The following table contains the maximum shift of a host atom and outward shift of the neighbours of 6 point defects in crystals that contain iron. All values are calculated, using MEAM in LAMMPS.

| crystal | crystal structure | defect | max. shift of a host atom (Å) | mean outward shift of neighbours (Å) |
|---|---|---|---|---|
| AlFe3 | Cu3Au type | Fe-on-Al antisite, cell of 32 atoms | 0.00 | 0.000 |
| FeCoNi | P3m1 | Fe vacancy, cell of 26 atoms | 0.03 | −0.011 |
| FePt | P4/mmm | Pt vacancy, cell of 31 atoms | 0.03 | −0.017 |
| FePd | R-3m | Pd vacancy, cell of 31 atoms | 0.03 | −0.025 |
| FeNi | P4/mmm | Fe vacancy, −4.5% biaxial strain in the (001) plane, cell of 31 atoms | 0.29 | −0.073 |
| FeCo | C2/m | Fe vacancy (next to 6 Co and 2 Fe), cell of 23 atoms | 0.10 | −0.082 |

The outward shift of the neighbours ranges from −0.082 Å for the Fe vacancy in FeCo to 0.000 Å for the Fe-on-Al antisite in AlFe3. On the whole, the maximum shift of a host atom is smaller where the outward shift of the neighbours is larger, though the tendency is not strict. The Fe vacancy in FeNi and the Fe vacancy in FeCo run against this tendency. The Fe vacancy in FeNi has the larger outward shift of the neighbours of the two (−0.073 Å against −0.082 Å), yet its maximum shift of a host atom is larger (0.29 Å against 0.10 Å).